For 6 crystals that contain bromine, I ran AM05 calculations in SIESTA 5.4.2 and collected the elastic constant C13, bulk modulus and elastic constant C11 in the table below. Unlike the other columns, the mean atomic mass comes from the formula, not from the calculations.

```
crystal,C13 (GPa),mean atomic mass (u),bulk modulus (GPa),C11 (GPa)
KBaI2Br (P4/mmm),3.13,102.0,13.82,33.0
Rb2Au6P2IBr (P3m1),8.36,135.1,12.45,43.9
KGeI2Br (P4/mmm),7.61,89.1,21.57,49.5
KLaBrN (R3m),19.92,68.0,43.42,82.9
NaCaLaBr6 (P312),20.56,75.7,24.42,34.0
RbAu3PBr (P3m1),10.53,131.2,17.12,47.7
```

Of all entries, KLaBrN has the highest bulk modulus (43.42 GPa), while the bulk modulus of Rb2Au6P2IBr is lowest (12.45 GPa). There is a tendency for the bulk modulus to be lower where the mean atomic mass is higher. Compare RbAu3PBr with KBaI2Br: at 131.2 u against 102.0 u, the mean atomic mass of RbAu3PBr is higher, while its bulk modulus of 17.12 GPa is higher than the 13.82 GPa of KBaI2Br. Not all of these crystals are necessarily possible to make, and calculations like these cannot decide that. Some exist only on paper.